Crystals of space group Pm-3m that contain oxygen: maximum zone-centre phonon frequency without LO shift and lattice parameter a

Listed are 9 crystals of space group Pm-3m that contain oxygen with their maximum zone-centre phonon frequency without LO shift and lattice parameter a, all computed at the PBEsol level in CP2K 2026.2.

```
crystal,"max. phonon at Γ, no LO shift (cm⁻¹)",a (Å)
Ca3ZnO,302,4.7989
Ca3SnO,315,4.8192
Sr3ZnO4,354,4.9893
Sr3InO,242,5.1860
Ca3InO,297,4.8506
Ba3InO,192,5.4916
Ba3GaO,207,5.4299
Ba3ZnO,196,5.4585
Ca3GaO,324,4.7686
```

The highest maximum zone-centre phonon frequency without LO shift belongs to Sr3ZnO4 (354 cm⁻¹), the lowest maximum zone-centre phonon frequency without LO shift to Ba3InO (192 cm⁻¹). Crystals with a higher maximum zone-centre phonon frequency without LO shift mostly have a smaller lattice parameter a. Sr3ZnO4 is an exception: its maximum zone-centre phonon frequency without LO shift is higher than that of Ca3ZnO (354 cm⁻¹ against 302 cm⁻¹), yet its lattice parameter a is larger (4.9893 Å against 4.7989 Å). Averaged over the 3 crystals that contain barium, the maximum zone-centre phonon frequency without LO shift is 198 cm⁻¹. Over the others it is 306 cm⁻¹. In the series Ca3InO 297 cm⁻¹, Sr3InO 242 cm⁻¹, Ba3InO 192 cm⁻¹, one element moves down its group and the maximum zone-centre phonon frequency without LO shift falls at each step.